Crystals that contain titanium: Debye temperature, Poisson's ratio, maximum zone-centre phonon frequency without LO shift and electron–phonon coupling constant

Calculations with PBEsol in the unnamed plane-wave code supply the Debye temperature, Poisson's ratio, maximum zone-centre phonon frequency without LO shift and electron–phonon coupling constant of 12 crystals that contain titanium, and these values make up the table below.

\begin{tabular}{lrrrrr}
\hline
crystal & structure & elastic Debye temperature (K) & Poisson's ratio & max. phonon at Γ, no LO shift (cm⁻¹) & electron–phonon coupling λ \\
\hline
TiTaRuW & F-43m & 332.13 & 0.35 & 289.9 & 0.24 \\
TiTaAlW & P4mm & 350.99 & 0.30 & 311.2 & 0.45 \\
Zr2TiNiSi4 & Pm & 354.15 & 0.38 & 409.2 & 0.58 \\
TiCu2 & P6/mmm & 417.89 & 0.31 & 248.9 & 0.52 \\
TiAl2W3C2 & P3m1 & 465.67 & 0.25 & 709.0 & 0.39 \\
TiTaAl4 & Amm2 & 501.47 & 0.23 & 369.3 & 0.30 \\
HfTi3Al2C2 & P3m1 & 602.87 & 0.18 & 650.1 & 0.17 \\
Ti3MoSi2 & Fmm2 & 615.23 & 0.23 & 465.1 & 0.42 \\
ZrTiTaSi6 & P2 & 616.92 & 0.19 & 394.8 & 0.25 \\
Ti2MoSi4Ge2 & C222 & 647.31 & 0.18 & 406.1 & 0.24 \\
Ti2TaSi6 & C222 & 666.37 & 0.17 & 406.9 & 0.23 \\
Ti3CN2 & Immm & 967.47 & 0.21 & 661.6 & 0.51 \\
\hline
\end{tabular}

The Poisson's ratio is highest for Zr2TiNiSi4, which reaches 0.38, and lowest for Ti2TaSi6, which has 0.17. A higher Poisson's ratio is generally accompanied by a lower Debye temperature in this table. One exception is Ti3CN2. Its Poisson's ratio of 0.21 exceeds the 0.18 of HfTi3Al2C2, while its Debye temperature, at 967.47 K, is higher than that of HfTi3Al2C2, at 602.87 K. If we separate the 3 crystals that contain tungsten from the rest, we find a mean Poisson's ratio of 0.30 for them and of 0.23 for the others.